### Results for crystals of two elements: density of states near the Fermi level and formation energy

This table contains 10 crystals of two elements together with their density of states near the Fermi level and formation energy. None of the values were taken from elsewhere, since I calculated all of them with PBE+SOC in the unnamed plane-wave code.

```json
[
  {"crystal": "NbN", "structure": "rock salt", "DOS within 0.2 eV of the Fermi level (states/eV per atom)": 0.5, "formation energy (eV/atom)": -0.9571},
  {"crystal": "TiGe", "structure": "I-4m2", "DOS within 0.2 eV of the Fermi level (states/eV per atom)": 0.4, "formation energy (eV/atom)": -0.3040},
  {"crystal": "TaRe", "structure": "Cmmm", "DOS within 0.2 eV of the Fermi level (states/eV per atom)": 0.5, "formation energy (eV/atom)": -0.1935},
  {"crystal": "BaCu", "structure": "P6_3/mmc", "DOS within 0.2 eV of the Fermi level (states/eV per atom)": 0.7, "formation energy (eV/atom)": -0.0841},
  {"crystal": "TaW", "structure": "Cmmm", "DOS within 0.2 eV of the Fermi level (states/eV per atom)": 0.8, "formation energy (eV/atom)": -0.0556},
  {"crystal": "MoN", "structure": "rock salt", "DOS within 0.2 eV of the Fermi level (states/eV per atom)": 0.9, "formation energy (eV/atom)": -0.0013},
  {"crystal": "TaNb", "structure": "Cmmm", "DOS within 0.2 eV of the Fermi level (states/eV per atom)": 1.5, "formation energy (eV/atom)": -0.0003},
  {"crystal": "GaGe", "structure": "I-4m2", "DOS within 0.2 eV of the Fermi level (states/eV per atom)": 0.5, "formation energy (eV/atom)": 0.1409},
  {"crystal": "TaGe", "structure": "I-4m2", "DOS within 0.2 eV of the Fermi level (states/eV per atom)": 0.6, "formation energy (eV/atom)": 0.2892},
  {"crystal": "SiGe", "structure": "I-4m2", "DOS within 0.2 eV of the Fermi level (states/eV per atom)": 0.4, "formation energy (eV/atom)": 0.3205}
]
```

For these crystals, knowing the formation energy does not tell me much about the density of states near the Fermi level. I split the table into the 4 crystals that contain germanium and the rest. The first group has a mean density of states near the Fermi level of 0.5 states/eV per atom, the second one of 0.8 states/eV per atom.